Calculations with LDA in GPAW give the lattice parameter a and formation energy for the 8 crystals of space group Pm-3n in the table below. The mean atomic mass is fixed by the composition, so it is given here without any calculation.

| crystal | a (Å) | formation energy (eV/atom) | mean atomic mass (u) |
|---|---|---|---|
| AlMo3 | 4.88 | -0.2574 | 78.71 |
| Nb3Ge | 5.06 | -0.3422 | 87.84 |
| Nb3Ga | 5.08 | -0.2143 | 87.11 |
| Nb3Hg | 5.19 | 0.0420 | 119.83 |
| Nb3Sn | 5.21 | -0.2246 | 99.36 |
| Nb3In | 5.21 | -0.0359 | 98.38 |
| Nb3Pb | 5.26 | 0.0306 | 121.48 |
| MgO | 5.53 | -2.8239 | 20.15 |

We find no clear connection between the mean atomic mass and the lattice parameter a of these crystals. The lattice parameter a ranges from 4.88 Å for AlMo3 up to 5.53 Å for MgO. A clear trend appears in Nb3Ge 5.06 Å, Nb3Sn 5.21 Å, Nb3Pb 5.26 Å: as one element moves down its group, the lattice parameter a goes up at each step.